For 8 crystals of space group Cm, the minimum direct gaps were computed at the HSE06 level in VASP and are listed here. We did not relax the structures again. They had been relaxed earlier with PBEsol. Unlike the other columns, the mean atomic mass followed directly from the formula.

| crystal | minimum direct gap (eV) | mean atomic mass (u) |
|---|---|---|
| AlIn5N6 | 1.198 | 57.1 |
| Sc3Zn2Ga3CdO12 | 3.943 | 37.1 |
| Bi2Sb2Te3S3 | 0.392 | 114.0 |
| ScAlInN3 | 2.993 | 38.1 |
| YAl4GaN6 | 4.282 | 29.2 |
| Si7Ge5 | 1.226 | 46.6 |
| Ag2HgSnSe3S | 0.452 | 100.5 |
| YSc2In3N6 | 2.161 | 50.6 |

The largest minimum direct gap in the table was found for YAl4GaN6, at 4.282 eV. The smallest minimum direct gap was that of Bi2Sb2Te3S3, at 0.392 eV. The mean atomic mass and the minimum direct gap mostly moved in opposite directions: where the mean atomic mass was higher, the minimum direct gap was usually smaller. Comparing YSc2In3N6 with Si7Ge5 gave an exception. YSc2In3N6 had a higher mean atomic mass, 50.6 u against 46.6 u, and still a minimum direct gap that was larger, 2.161 eV against 1.226 eV. The 3 crystals that contain scandium had a mean minimum direct gap of 3.032 eV, the others one of 1.510 eV.